A survey of crystals that contain arsenic by calculated shear modulus and basal-plane lattice thermal conductivity at 300 K

The table below collects the calculated shear modulus and basal-plane lattice thermal conductivity at 300 K of 8 crystals that contain arsenic, obtained with PET-MAD-S 1.6 in UPET 0.3.1.

| crystal | structure | shear modulus (GPa) | basal-plane lattice thermal conductivity at 300 K (W/(m K)) |
|---|---|---|---|
| Al3Sb2As | I-4m2 | 31.9 | 37.23 |
| GaAlAs2 | P3m1 | 40.1 | 36.46 |
| NaMgAs | P4/nmm | 24.6 | 2.76 |
| Al2InAsP2 | P3m1 | 37.5 | 29.80 |
| Al2BAs3 | P3m1 | 52.0 | 49.10 |
| Ga2InAsP2 | I-4m2 | 38.9 | 32.65 |
| GaIn2SbAs2 | I-4m2 | 27.1 | 10.96 |
| Al5SbAsP3 | R3m | 39.7 | 38.07 |

Across the table, the shear modulus is highest for Al2BAs3 (52.0 GPa) and lowest for NaMgAs (24.6 GPa). Crystals with a higher shear modulus mostly have a higher basal-plane lattice thermal conductivity at 300 K as well. Against this tendency, Ga2InAsP2 has a higher shear modulus than Al3Sb2As (38.9 GPa against 31.9 GPa) but a lower basal-plane lattice thermal conductivity at 300 K (32.65 W/(m K) against 37.23 W/(m K)). For the 5 crystals that contain aluminium, the shear modulus averages 40.2 GPa, whereas the other crystals average 30.2 GPa.